Crystals that contain chromium: density and bulk modulus

For this exercise we computed the density and bulk modulus of 8 crystals that contain chromium with SevenNet-0, using SevenNet 0.13.0, and collected the results in the following table.

| crystal | structure | density (g/cm³) | bulk modulus (GPa) |
|---|---|---|---|
| CrMoO6 | P4/mmm | 3.8 | 150.21 |
| CrW2O9 | Cmmm | 5.2 | 118.92 |
| VCr2Sn | Heusler | 8.1 | 182.85 |
| Cr2WB3 | C2/m | 9.6 | 316.74 |
| MnZnCrAl9 | P-6m2 | 3.8 | 98.01 |
| CrMo2B12 | Immm | 5.0 | 247.34 |
| TiCrC | P3m1 | 5.4 | 125.92 |
| TiNbCr2C2 | P4mm | 6.8 | 266.84 |

There is a general tendency in the table for the density to increase as the bulk modulus increases. Contrary to this tendency, CrMoO6 has a higher bulk modulus than CrW2O9 (150.21 GPa against 118.92 GPa), while its density is lower (3.8 g/cm³ against 5.2 g/cm³). Likewise, the density of CrMo2B12, 5.0 g/cm³, is lower than that of TiCrC, 5.4 g/cm³, even though the bulk modulus of CrMo2B12 is higher (247.34 GPa versus 125.92 GPa).